A survey of longitudinal speed of sound, shear modulus and transverse speed of sound in crystals that contain mercury

The table below lists the calculated longitudinal speed of sound, shear modulus and transverse speed of sound of 9 crystals that contain mercury. All values were obtained with PET-OMat-S in UPET.

| crystal | structure | longitudinal speed of sound (km/s) | shear modulus (GPa) | transverse speed of sound (km/s) |
|---|---|---|---|---|
| Hg2PdPt3Te6 | P-3m1 | 2.8 | 19 | 1.39 |
| Hg4TeS3 | P-43m | 3.0 | 15 | 1.42 |
| Cd3HgTeSeS2 | Amm2 | 3.3 | 14 | 1.55 |
| HgPb2Te3 | Imm2 | 2.0 | 11 | 1.16 |
| ZnHgTeSe | Pmm2 | 3.2 | 18 | 1.65 |
| Zn2Hg2TeS3 | P3m1 | 3.4 | 16 | 1.59 |
| Ni2HgSe3 | P-3m1 | 2.9 | 17 | 1.50 |
| MgCdHgSe3 | P3m1 | 3.4 | 15 | 1.65 |
| Hg5SeS4 | Cm | 3.1 | 16 | 1.51 |

Read row by row, the table suggests that the transverse speed of sound mostly follows the longitudinal speed of sound upward. The tendency does not hold everywhere. For Zn2Hg2TeS3, the longitudinal speed of sound is 3.4 km/s, above the 3.2 km/s of ZnHgTeSe, but the transverse speed of sound of Zn2Hg2TeS3, 1.59 km/s, is lower than that of ZnHgTeSe, 1.65 km/s.

Not every crystal in this list is known to be obtainable, and calculations of this sort cannot decide the question. A few exist only on paper.